Using the unnamed code with PBE, the effective hole mass, formation energy, mean nearest-neighbour distance and effective electron mass were calculated for 11 crystals of space group P3m1, and the table below gives the values.

| crystal | hole mass (mₑ) | formation energy (eV/atom) | mean nearest-neighbour distance (Å) | electron mass (mₑ) |
|---|---|---|---|---|
| Mg3ZnHg2Te6 | 0.19 | -0.55 | 2.798 | 0.061 |
| Cd3HgSeS3 | 0.15 | -0.52 | 2.586 | 0.052 |
| Mg3Cd3Se2S4 | 0.56 | -0.99 | 2.531 | 0.181 |
| Zn2CdSe3 | 0.25 | -0.66 | 2.513 | 0.077 |
| AlGa3In2P6 | 0.25 | -0.36 | 2.416 | 0.101 |
| YAlInN3 | 0.72 | -0.67 | 2.256 | 0.432 |
| YAlGaN3 | 0.56 | -0.76 | 2.181 | 0.390 |
| Mg3CdO4 | 1.21 | -2.18 | 2.013 | 0.329 |
| Al3Ga2InN6 | 0.74 | -0.75 | 1.937 | 0.224 |
| Al3InN4 | 0.71 | -0.91 | 1.926 | 0.250 |
| Al3Ga2BN6 | 0.78 | -0.84 | 1.833 | 0.322 |

Among these crystals, the largest mean nearest-neighbour distance belongs to Mg3ZnHg2Te6 (2.798 Å) and the smallest mean nearest-neighbour distance to Al3Ga2BN6 (1.833 Å). In most cases, a crystal with a larger effective hole mass has a smaller mean nearest-neighbour distance. Against this trend, Mg3Cd3Se2S4 has a larger effective hole mass than AlGa3In2P6 (0.56 mₑ and 0.25 mₑ), but a mean nearest-neighbour distance that is larger, 2.531 Å as opposed to 2.416 Å. In the comparison of Mg3CdO4 with Al3InN4, the tendency is broken once more. Here Mg3CdO4 has the larger effective hole mass of the two, at 1.21 mₑ against 0.71 mₑ, whereas its mean nearest-neighbour distance of 2.013 Å is larger than the 1.926 Å of Al3InN4.